Minimum direct gaps of crystals that contain rhodium

Below are minimum direct gaps for 9 crystals that contain rhodium. The values come from HSE06 calculations run in VASP 6.6.1. The crystal structures were relaxed beforehand with PBEsol. No calculation went into the mean atomic mass. It is taken from the formula.

\begin{tabular}{lrr}
\hline
crystal & mean atomic mass (u) & minimum direct gap (eV) \\
\hline
RhAsTe (P2\_13) & 101.8 & 1.352 \\
RhAs2 (P2\_1/c) & 84.3 & 0.790 \\
TiMnRhGe (F-43m) & 69.6 & 1.547 \\
NaRhO2 (R-3m) & 39.5 & 3.486 \\
Li2InRhO4 (P-3m1) & 37.0 & 2.071 \\
K2NaRhF6 (Fm-3m) & 31.8 & 4.549 \\
Li2GaRhO4 (P-3m1) & 31.3 & 2.557 \\
Li2ScRhO4 (P-3m1) & 28.2 & 3.261 \\
Li2AlRhO4 (P-3m1) & 26.0 & 3.257 \\
\hline
\end{tabular}

As a rule, where the mean atomic mass is higher, the minimum direct gap is smaller. NaRhO2 and Li2GaRhO4 go against this. NaRhO2 has the higher mean atomic mass (39.5 u against 31.3 u), yet its minimum direct gap is larger: 3.486 eV against 2.557 eV. Likewise, K2NaRhF6 does not follow the rule when set against Li2AlRhO4. Its mean atomic mass is higher (31.8 u against 26.0 u), but its minimum direct gap is larger (4.549 eV against 3.257 eV). K2NaRhF6 has the largest minimum direct gap in the table, 4.549 eV. RhAs2 has the smallest, 0.790 eV.